## Density of states near the Fermi level, Fermi velocity and volume per atom for a set of crystals of two elements

For 16 crystals of two elements, the table gives the density of states near the Fermi level, Fermi velocity and volume per atom as calculated with PBE. The calculations were run in SIESTA.

| crystal | structure | DOS within 0.2 eV of the Fermi level (states/eV per atom) | mean Fermi velocity (×10⁵ m/s) | volume per atom (Å³) |
|---|---|---|---|---|
| AlP | NiAs type | 0.17 | 5.77 | 16.35 |
| CdAg | CsCl type | 0.25 | 14.72 | 18.87 |
| RhGe | NiAs type | 0.38 | 7.46 | 16.50 |
| MoH2 | fluorite | 0.43 | 5.56 | 7.17 |
| TaC | P6_3/mmc | 0.44 | 5.98 | 13.17 |
| AgBi2 | P6/mmm | 0.45 | 9.15 | 28.98 |
| GaPb | I-4m2 | 0.61 | 10.05 | 27.31 |
| GaCo | CsCl type | 0.65 | 2.62 | 12.05 |
| TaCu | R-3m | 0.77 | 5.41 | 15.51 |
| AlRu | R-3m | 0.79 | 4.07 | 14.25 |
| Cu2Ru | I4/mmm | 0.84 | 4.12 | 12.71 |
| TaGe | I4_1md | 0.89 | 2.28 | 18.25 |
| NiW | P4/mmm | 0.96 | 3.78 | 13.47 |
| IrMo2 | fluorite | 1.01 | 3.68 | 18.16 |
| Ni2Pd | P-3m1 | 1.71 | 2.46 | 12.59 |
| NiPd | NiAs type | 1.81 | 2.20 | 13.32 |

There is a general tendency for the density of states near the Fermi level to fall as the Fermi velocity rises, though not in every case. GaPb and AlP go against this. The Fermi velocity of GaPb is higher (10.05 ×10⁵ m/s against 5.77 ×10⁵ m/s), but its density of states near the Fermi level is higher than that of AlP (0.61 states/eV per atom against 0.17 states/eV per atom). The Fermi velocity ranges from 2.20 ×10⁵ m/s for NiPd to 14.72 ×10⁵ m/s for CdAg.